## Crystals that contain germanium: band gaps

The data cover 11 crystals that contain germanium. Their band gaps were computed in FLEUR MaX-R8.1 at the PW91 level. A prior relaxation with rev-vdW-DF2 provided the structures for these calculations. The mean atomic mass follows directly from the formula of each crystal.

```
crystal    structure  mean atomic mass (u)  band gap (eV)
Al2Ge2O5       P-3m1                    31            0.0
Sc2Ge2S5       P-3m1                    44            0.9
Y2Ge2O5        P-3m1                    45            0.6
Ga2Ge2S5       P-3m1                    49            0.0
GeS             Pnma                    52            1.1
Ge3SnS4           Pm                    58            1.0
Ge2Sb2S5       P-3m1                    61            0.4
Lu2Ge2O5       P-3m1                    64            0.7
Ge2BiSbS5       P3m1                    71            0.5
Al2Ge2Te5      P-3m1                    93            0.0
Sc2Ge2Te5      P-3m1                    97            0.7
```

Knowing the band gap of a crystal here gives no clear hint about its mean atomic mass.